**Table of minimum direct gaps for crystals of space group R-3m**

Using VASP 6.6.1 at the r2SCAN level, the minimum direct gaps were obtained for 9 crystals of space group R-3m. They are listed below. Structural relaxation had been carried out beforehand with PBEsol. Unlike the other columns, the mean atomic mass comes directly from the formula.

| crystal | minimum direct gap (eV) | mean atomic mass (u) |
|---|---|---|
| GaCuO2 | 2.1 | 41.3 |
| ScAl2GaN4 | 2.7 | 28.1 |
| LuSF | 3.6 | 75.3 |
| CdPbS2 | 1.5 | 95.9 |
| Pb2TeSe | 0.8 | 155.2 |
| K3Cu3As2 | 1.4 | 57.2 |
| AgBiSe2 | 1.1 | 118.7 |
| LiCoO2 | 1.9 | 24.5 |
| SiC4 | 3.2 | 15.2 |

There is a general tendency for the minimum direct gap to decrease as the mean atomic mass increases. Compare LuSF with LiCoO2: the mean atomic mass is 75.3 u and 24.5 u respectively, so LuSF has the higher mean atomic mass, yet its minimum direct gap is larger (3.6 eV against 1.9 eV). The extremes of minimum direct gap are LuSF with 3.6 eV and Pb2TeSe with 0.8 eV.